The table below lists the surface energy relative to the bulk and H2 and minimum direct gap of 9 films with (001) faces, all calculated at the PBEsol level with GPAW.

| crystal | crystal structure | film | surface energy against bulk and H2 (J/m²) | minimum direct gap (eV) |
|---|---|---|---|---|
| SiGe(001) | C2/m | 6.7 Å, H-capped | 0.37 | 1.50 |
| Si(001) | diamond | 13.6 Å, H-capped | 0.49 | 0.91 |
| Ge3Sn(001) | C2/m | 7.2 Å, H-capped | 0.62 | 1.02 |
| SiGeSn(001) | C2/m | 16.0 Å, H-capped | 0.57 | 0.63 |
| SiSn(001) | Pmma | 12.1 Å, H-capped | 0.81 | 0.26 |
| Ge(001) | diamond | 10.1 Å, H-capped | 0.60 | 1.10 |
| SiGe2(001) | C2/c | 6.5 Å, H-capped | 0.24 | 1.10 |
| GeSn(001) | Pmma | 6.2 Å, H-capped | 0.76 | 0.67 |
| Sn(001) | diamond | 11.4 Å, H-capped | 0.63 | 0.52 |

Of the crystals in the table, SiSn(001) has the highest surface energy relative to the bulk and H2, at 0.81 J/m², and SiGe2(001) the lowest, at 0.24 J/m². There is a general tendency for the minimum direct gap to be smaller in those crystals whose surface energy relative to the bulk and H2 is higher. The tendency does not hold for Ge3Sn(001) and SiGeSn(001). Although the surface energy relative to the bulk and H2 of Ge3Sn(001) is higher (0.62 J/m² as against 0.57 J/m²), its minimum direct gap of 1.02 eV is larger than the 0.63 eV of SiGeSn(001). Consider Ge3Sn(001) and Sn(001). Their surface energies relative to the bulk and H2 are nearly equal, 0.62 J/m² against 0.63 J/m², whereas their minimum direct gaps, 1.02 eV against 0.52 eV, are not. For the other crystals the mean surface energy relative to the bulk and H2 is 0.42 J/m², while for the 5 that contain tin it is 0.68 J/m².